### Table of volume per atom, effective electron mass and effective hole mass for crystals that contain gallium

This table covers 10 crystals that contain gallium. The volume per atom, effective electron mass and effective hole mass shown for each were calculated with PBEsol, with VASP 6.6.1 as the code.

```
crystal      structure  volume per atom (Å³)  electron mass (mₑ)  hole mass (mₑ)
AlGa3InAs5          C2                23.784                0.03             0.1
GaAlSb2            R3m                28.961                0.03             0.1
Al2GaSb3          Imm2                29.090                0.15             0.1
Al4GaSb4As          Cm                27.880                0.21             0.1
Al3Ga2InAs6         Pm                23.637                0.06             0.2
ZnGaInSe4          I-4                24.882                0.11             0.2
YSc4AlGaN7          Cm                11.110                0.32             0.5
Al5Ga3N8            Cm                10.800                0.26             0.6
YScGa2O6         P-3m1                11.631                0.36             1.1
Ga5CuS8          P-42m                20.049                0.20             1.3
```

There is a tendency for a larger effective hole mass to come with a smaller volume per atom, with some exceptions. For Ga5CuS8 against YSc4AlGaN7 it works the other way: the larger effective hole mass belongs to Ga5CuS8 (1.3 mₑ against 0.5 mₑ), but the volume per atom of Ga5CuS8 is larger (20.049 Å³ against 11.110 Å³). The mean volume per atom is 28.644 Å³ for the group of 3 crystals that contain antimony, against 17.985 Å³ outside that group.